So we have 11 films that contain lithium. For each, the table shows the minimum direct gap and ionisation energy, calculated with HSE06@PBE. The code was GPAW. Before these runs, the structures had already been relaxed, using PBE.

| crystal | crystal structure | film | minimum direct gap (eV) | ionisation energy (eV) |
|---|---|---|---|---|
| BaLiBi(10-10) | P-62m | 14.5 Å | 0.972 | 2.9 |
| LiMgP(10-10) | P-62m | 5.7 Å | 1.065 | 4.4 |
| Li3As(11-20) | P6/mmm | 11.3 Å | 1.621 | 4.4 |
| Li3P(11-20) | P6_3/mmc | 6.3 Å | 1.640 | 4.5 |
| LiGaAsI(11-20) | R3m | 6.2 Å | 1.610 | 5.5 |
| Li2O(311) | antifluorite | 12.6 Å | 4.274 | 5.5 |
| LiAg3Cl4(100) | C2/m | 6.4 Å | 3.422 | 7.0 |
| Li3Al2GaO6(10-10) | P31m | 13.9 Å | 3.469 | 7.2 |
| Li2TaNbO6(11-20) | R-3 | 10.4 Å | 5.141 | 8.0 |
| Li4Cl3F(10-10) | – | 14 Å, F at the surface | 6.988 | 8.1 |
| Li2HfF6(11-20) | P-31m | 10.1 Å | 7.043 | 9.4 |

The minimum direct gap runs from 0.972 eV for BaLiBi(10-10) up to 7.043 eV for Li2HfF6(11-20). Put the minimum direct gap next to the ionisation energy. Mostly, when one goes up, so does the other. Here's an exception. The minimum direct gap of Li3P(11-20), 1.640 eV, is larger than the 1.610 eV of LiGaAsI(11-20). Even so, the ionisation energy of Li3P(11-20) is lower: 4.5 eV, where LiGaAsI(11-20) has 5.5 eV.